We begin with a table of 8 films with (101) faces, giving the surface energy and work function of each as calculated with PBEsol in the program VASP 6.6.1.

```
crystal,crystal structure,film,surface energy (J/m²),work function (eV)
InBi(101),P4/nmm,10.4 Å,0.39,4.000
In(101),I4/mmm,8.1 Å,0.41,3.926
PtS(101),P4_2/mmc,6.0 Å,0.86,5.527
PtO(101),P4_2/mmc,10.7 Å,0.98,5.717
NiO(101),P4_2/mmc,4.9 Å,1.10,5.165
Zr2Fe(101),I4/mcm,10.4 Å,2.01,3.805
ZrHfN2(101),I4_1/amd,8.1 Å,2.41,2.616
CoMo2(101),I4/mcm,7.4 Å,3.30,4.659
```

The work function does not follow the surface energy in any obvious way here. The work function is largest for PtO(101) (5.717 eV) and smallest for ZrHfN2(101) (2.616 eV).